## Maximum zone-centre phonon frequency without LO shift, refractive index, birefringence and Young's modulus of crystals of space group R3 that contain oxygen from calculation

The table below collects the calculated maximum zone-centre phonon frequency without LO shift, refractive index, birefringence and Young's modulus of 14 crystals of space group R3 that contain oxygen, obtained with PBEsol in VASP.

<table>
<tr><th>crystal</th><th>max. phonon at Γ, no LO shift (cm⁻¹)</th><th>long-wavelength refractive index</th><th>birefringence, extraordinary less ordinary index</th><th>Young's modulus (GPa)</th></tr>
<tr><td>Y2GaInO6</td><td>604.5</td><td>2.1</td><td>-0.0717</td><td>168.6</td></tr>
<tr><td>AlIn3O6</td><td>627.7</td><td>2.1</td><td>-0.0561</td><td>202.2</td></tr>
<tr><td>Mg2TiSnO6</td><td>670.4</td><td>2.1</td><td>-0.2137</td><td>205.9</td></tr>
<tr><td>HfZn2SiO6</td><td>795.5</td><td>2.1</td><td>-0.0329</td><td>282.0</td></tr>
<tr><td>Al3GaO6</td><td>717.7</td><td>1.9</td><td>-0.0160</td><td>342.2</td></tr>
<tr><td>ScIn3O6</td><td>607.5</td><td>2.2</td><td>-0.0688</td><td>176.5</td></tr>
<tr><td>MgZnGe2O6</td><td>681.0</td><td>2.0</td><td>-0.0643</td><td>211.9</td></tr>
<tr><td>Sc3BiO6</td><td>641.3</td><td>2.4</td><td>-0.0655</td><td>178.6</td></tr>
<tr><td>MgZnSi2O6</td><td>772.8</td><td>1.9</td><td>0.0000</td><td>262.6</td></tr>
<tr><td>MgZnSn2O6</td><td>610.4</td><td>2.1</td><td>-0.0788</td><td>169.8</td></tr>
<tr><td>CsCdAs3O6</td><td>811.4</td><td>1.9</td><td>0.0315</td><td>30.2</td></tr>
<tr><td>TiPbBi2O6</td><td>603.8</td><td>2.8</td><td>-0.2242</td><td>49.3</td></tr>
<tr><td>Mg2TiGeO6</td><td>693.9</td><td>2.1</td><td>-0.2186</td><td>230.8</td></tr>
<tr><td>ScAlGa2O6</td><td>674.7</td><td>2.1</td><td>-0.0388</td><td>248.4</td></tr>
</table>

Broadly, the refractive index and the maximum zone-centre phonon frequency without LO shift move in opposite directions, with some exceptions. For HfZn2SiO6, the refractive index of 2.1 exceeds the 2.0 of MgZnGe2O6, yet its maximum zone-centre phonon frequency without LO shift is higher, 795.5 cm⁻¹ against 681.0 cm⁻¹, contrary to the trend. In the comparison of Sc3BiO6 with Y2GaInO6, the tendency is also broken. Here Sc3BiO6 shows the higher refractive index, 2.4 as opposed to 2.1, but a maximum zone-centre phonon frequency without LO shift of 641.3 cm⁻¹ that is higher than the 604.5 cm⁻¹ of Y2GaInO6. Among the 3 crystals that contain indium, the mean maximum zone-centre phonon frequency without LO shift is 613.2 cm⁻¹, compared with 697.5 cm⁻¹ for the remaining ones. In the series MgZnSi2O6 772.8 cm⁻¹, MgZnGe2O6 681.0 cm⁻¹, MgZnSn2O6 610.4 cm⁻¹, the maximum zone-centre phonon frequency without LO shift decreases steadily from one member to the next.

It should be kept in mind that calculations like these say nothing about whether each crystal can be made, and some are known only on paper.